### Calculated formation energy, volume per atom, band gap and density of crystals that contain oxygen

Calculated formation energy, volume per atom, band gap and density are given for 9 crystals that contain oxygen, using r2SCAN as implemented in VASP 6.6.1.

| crystal | structure | formation energy (eV/atom) | volume per atom (Å³) | band gap (eV) | density (g/cm³) |
|---|---|---|---|---|---|
| Li6BrClO2 | P4/mmm | -1.9809 | 11.80 | 5.3 | 2.659 |
| HfSi2SnO8 | Fmm2 | -2.7076 | 23.10 | 4.1 | 2.884 |
| MgZnO2 | P4mm | -2.3000 | 9.53 | 2.6 | 5.302 |
| Mg2ZnSnO4 | P4/mmm | -1.8394 | 11.60 | 0.0 | 5.309 |
| Sr2NbSnO6 | I4/m | -2.7518 | 13.75 | 0.0 | 5.833 |
| Ba3ZrTi2O9 | Cmmm | -3.5096 | 13.47 | 2.5 | 6.105 |
| MgCdHgO3 | Cm | -1.4237 | 15.05 | 0.2 | 7.084 |
| BaNb2Al2Pb3O12 | I4mm | -2.6125 | 12.39 | 1.4 | 7.979 |
| LiGaPb2O6 | P-31m | -1.2867 | 11.81 | 0.0 | 8.251 |

For MgZnO2 and Mg2ZnSnO4, the densities almost coincide at 5.302 g/cm³ and 5.309 g/cm³, while the band gaps are 2.6 eV and 0.0 eV. In general, band gap falls as density rises in this set. An exception is BaNb2Al2Pb3O12, whose density of 7.979 g/cm³ exceeds that of Mg2ZnSnO4 (5.309 g/cm³), yet whose band gap (1.4 eV) is larger than that of Mg2ZnSnO4 (0.0 eV). Calculations of this kind do not show whether all of these crystals can be made, and some exist only on paper.